## Maximum atomic spin moment and maximum gap near the Fermi level for point defects in crystals that contain oxygen

The table below lists the maximum atomic spin moment and maximum gap near the Fermi level of 9 point defects in crystals that contain oxygen, all calculated with HSE06 in VASP 6.6.1. A relaxation with r2SCAN preceded these calculations and provided the crystal structures.

```
crystal	crystal structure	defect	max. spin moment of an atom (μB)	max. gap near the Fermi level (eV)
BaZrO3	I4/mcm	Y-doped, cell of 40 atoms	0.050	4.52
TiAl2O5	Cmcm	Zn-doped, cell of 48 atoms	0.306	3.56
ZnSnO3	R32	Sn vacancy, cell of 39 atoms	0.533	1.67
Bi2SeO2	I4/mmm	10% Ru	1.100	0.71
ScAsO4	I4_1/amd	16.7% Si	0.215	4.78
GeO2	rutile	Li-doped, cell of 24 atoms	0.466	2.37
SiO2	P6_322	Sb-doped, cell of 36 atoms	0.389	3.05
MgSiO3	Cmcm	8.33% Bi	0.243	2.78
Mg2SiO4	P-3m1	In-doped, cell of 42 atoms	0.268	5.02
```

Looking down the maximum gap near the Fermi level column, the largest value belongs to In-doped Mg2SiO4 (5.02 eV) and the smallest to Bi2SeO2 with 10% Ru (0.71 eV). On the whole, the maximum gap near the Fermi level decreases as the maximum atomic spin moment increases. Not every pair follows this. Although Zn-doped TiAl2O5 has a larger maximum atomic spin moment than MgSiO3 with 8.33% Bi (0.306 μB against 0.243 μB), its maximum gap near the Fermi level is larger (3.56 eV against 2.78 eV).